Bulk moduli of crystals of two elements

Calculations with r2SCAN in the unnamed plane-wave code gave the bulk moduli of 16 crystals of two elements, which are listed in the table. The mean atomic mass was worked out from the formula and was not part of the computed results.

\begin{tabular}{lrr}
\hline
crystal & bulk modulus (GPa) & mean atomic mass (u) \\
\hline
NiTe2 (P-3m1) & 33 & 104.63 \\
BiTe (R-3m) & 45 & 168.29 \\
LaH2 (fluorite) & 64 & 46.98 \\
SrO (P6\_3/mmc) & 75 & 51.81 \\
LaN (P6\_3mc) & 82 & 76.46 \\
CdS (Fm-3m) & 82 & 72.23 \\
AgZn (CsCl type) & 108 & 86.62 \\
TiNb (Cmmm) & 142 & 70.39 \\
Cu3Al (Pm-3m) & 151 & 54.41 \\
AlPd (CsCl type) & 170 & 66.70 \\
HfPt (Cmcm) & 186 & 186.79 \\
HfO2 (P4\_2/mnm) & 224 & 70.16 \\
Nb3Ir (Pm-3n) & 233 & 117.73 \\
HfPt3 (Pm-3m) & 251 & 190.93 \\
RuB2 (Pmmn) & 294 & 40.90 \\
Mo2N (R-3m) & 325 & 68.64 \\
\hline
\end{tabular}

The highest bulk modulus in the table belonged to Mo2N (325 GPa), the lowest to NiTe2 (33 GPa). In this set, the mean atomic mass did not follow the bulk modulus in any clear way. Averaged over the 3 crystals that contain hafnium, the bulk modulus was 220 GPa. For the remaining crystals the mean was 139 GPa.